Density of states near the Fermi level, mean nearest-neighbour distance and formation energy of crystals of space group R-3m

For 10 crystals of space group R-3m, the table reports the density of states near the Fermi level, mean nearest-neighbour distance and formation energy, computed at the PBEsol level in GPAW.

\begin{tabular}{lrrr}
\hline
crystal & DOS within 0.2 eV of the Fermi level (states/eV per atom) & mean nearest-neighbour distance (Å) & formation energy (eV/atom) \\
\hline
Rh3Sn2S2 & 0.6 & 2.4373 & -0.554 \\
AlMo3 & 0.8 & 2.6947 & -0.021 \\
CuPt & 0.4 & 2.6423 & -0.148 \\
In4AuPt & 0.3 & 2.7520 & -0.384 \\
TiMoC2 & 0.3 & 2.1476 & -0.522 \\
Na6ZnGa2 & 0.4 & 2.8834 & 0.013 \\
Li6LaSc & 1.3 & 2.8923 & 0.246 \\
Al4CoNiRu2 & 0.2 & 2.5087 & -0.665 \\
Li3Ga2 & 0.2 & 2.6601 & -0.325 \\
ZrSiS4 & 0.4 & 2.4441 & -0.656 \\
\hline
\end{tabular}

Of the crystals listed, Li6LaSc has the largest mean nearest-neighbour distance (2.8923 Å) and TiMoC2 the smallest (2.1476 Å). Across the table, the formation energy mostly rises with the mean nearest-neighbour distance, though not in every case. The tendency does not hold for Al4CoNiRu2 and TiMoC2. Although the mean nearest-neighbour distance of Al4CoNiRu2 is larger (2.5087 Å compared with 2.1476 Å), its formation energy, -0.665 eV/atom, is lower than that of TiMoC2, -0.522 eV/atom.